The table below lists density of states near the Fermi level and distance to the site's neighbours for 13 point defects in crystals that contain titanium. All values were calculated with PBEsol in VASP 6.6.1.

| crystal | crystal structure | defect | DOS within 0.4 eV of the Fermi level (states/eV per atom) | mean distance to neighbours (Å) |
|---|---|---|---|---|
| Ti3Ta3Al2C4 | P3m1 | 16.7% V | 0.37 | 2.024 |
| HfTi5N6 | P2/m | 10% W | 0.39 | 2.139 |
| Zr2Ti3N5 | R-3m | 6.67% P | 0.39 | 2.400 |
| TiTa5C6 | Cmmm | 8.33% Ge | 0.31 | 2.425 |
| TiCu4As2P2 | P4/mmm | S-doped, cell of 36 atoms | 0.54 | 2.478 |
| Ti3PtSi4 | Pm | 6.25% Al | 0.59 | 2.660 |
| TiAlNi2 | Heusler | Pb-doped, cell of 32 atoms | 0.75 | 2.672 |
| TiOs | CsCl type | Pt-doped, cell of 32 atoms | 0.31 | 2.690 |
| Ti5NbRu6 | I4/mmm | 10% Hf | 0.55 | 2.712 |
| TiSi2 | Fddd | Hf-doped, cell of 36 atoms | 0.36 | 2.715 |
| TiSi | Cmmm | 6.25% Nb | 0.59 | 2.752 |
| TiSnSe2S2 | – | 16.7% Bi, sheet | 0.24 | 2.782 |
| Ti3TaSi4 | Pmmm | Ge-doped, cell of 32 atoms | 0.59 | 2.788 |

For distance to the site's neighbours, Ge-doped Ti3TaSi4 is at the top with 2.788 Å. Ti3Ta3Al2C4 with 16.7% V is at the bottom with 2.024 Å. There is no clear link between density of states near the Fermi level and distance to the site's neighbours among these crystals. Split the table by whether the crystals contain silicon. The 4 that do average 2.729 Å in distance to the site's neighbours, the others 2.480 Å.